The table lists the density, formation energy and volume per atom of 11 crystals that contain phosphorus, calculated with SevenNet-l3i5 in SevenNet 0.13.0. Unlike the other columns, the mean atomic mass is fixed by the formula alone.

```
crystal             mean atomic mass (u)  density (g/cm³)  formation energy (eV/atom)  volume per atom (Å³)
Cd4SiGe3As4P4 (P1)                 69.95            4.763                       -0.12                24.389
AlIn3Sb2P2 (R3m)                   84.61            4.753                       -0.15                29.562
Al3In5Sb5P3 (Pm)                   84.80            4.678                       -0.19                30.098
Ga2In4As5P (Cm)                    83.69            5.132                       -0.27                27.080
AlIn3As2P2 (R3m)                   72.90            4.582                       -0.29                26.418
AlGa4SbAs3P (Cm)                   68.34            4.690                       -0.34                24.197
Ga3AsP2 (I-4m2)                    57.67            4.417                       -0.39                21.683
WP (Pnma)                         107.41           12.113                       -0.41                14.724
Al4SbAs2P (R3m)                    51.31            3.494                       -0.42                24.385
Al3InAs2P2 (Fmm2)                  50.94            3.608                       -0.49                23.448
Nb4As3P (C2)                       78.42            7.457                       -0.76                17.463
```

There is a tendency for the volume per atom to be larger when the formation energy is higher. Cd4SiGe3As4P4 and Al3In5Sb5P3 go against this tendency. Cd4SiGe3As4P4 has the higher formation energy (-0.12 eV/atom against -0.19 eV/atom), yet its volume per atom is smaller: 24.389 Å³ against 30.098 Å³.